Band gaps of crystals of space group P4mm that contain oxygen

We calculated the band gaps of 8 crystals of space group P4mm that contain oxygen with vdW-DF-cx, using SIESTA 5.4.2. The results are listed below. Before the calculations, each structure was relaxed using PBEsol. Unlike the other columns, the mean atomic mass is fixed by the formula alone.

```
crystal    mean atomic mass (u)  band gap (eV)
AgBiO2                     87.2           0.00
HfNbPb2O6                  78.2           0.00
CuBiO2                     76.1           0.00
KBiO2                      70.0           0.79
TiSnPb2O6                  67.7           1.71
NaBiO2                     66.0           0.97
Ba2ZrTiO6                  51.0           2.38
MgZnO2                     30.4           2.05
```

Averaged over the 4 crystals that contain bismuth, the band gap is 0.44 eV. For the rest it is 1.53 eV. Compared pair by pair, the crystal whose mean atomic mass is higher usually has the smaller band gap. TiSnPb2O6 and NaBiO2 run counter to this tendency. The mean atomic mass of TiSnPb2O6 (67.7 u) exceeds that of NaBiO2 (66.0 u), whereas the band gap of TiSnPb2O6 (1.71 eV) is larger than that of NaBiO2 (0.97 eV).